Below are minimum direct gap and effective electron mass for 6 crystals of space group Pm that contain oxygen. These are calculated values, obtained with PBEsol in VASP. Before these calculations, all structures had been relaxed with PBE. The mean atomic mass needs no calculation. It is fixed by the formula.

| crystal | minimum direct gap (eV) | mean atomic mass (u) | electron mass (mₑ) |
|---|---|---|---|
| Si2GeSnO8 | 1.96 | 31.3 | 0.298 |
| Y2SiGeO7 | 4.11 | 35.5 | 0.493 |
| MgZn7O8 | 0.86 | 38.1 | 0.160 |
| Zn5Ge3O8 | 1.63 | 42.0 | 0.601 |
| Ta2NbVO10 | 1.53 | 47.6 | 1.936 |
| Mg3Cd5O8 | 0.54 | 47.7 | 0.160 |

Of all crystals listed, Y2SiGeO7 has the largest minimum direct gap (4.11 eV) and Mg3Cd5O8 the smallest (0.54 eV). Crystals with a larger minimum direct gap mostly have a lower mean atomic mass. An exception: Y2SiGeO7 has a larger minimum direct gap than Si2GeSnO8 (4.11 eV against 1.96 eV), yet its mean atomic mass of 35.5 u is higher than the 31.3 u of Si2GeSnO8. Splitting the table, the 3 crystals that contain germanium average 2.57 eV in minimum direct gap. The others average 0.98 eV.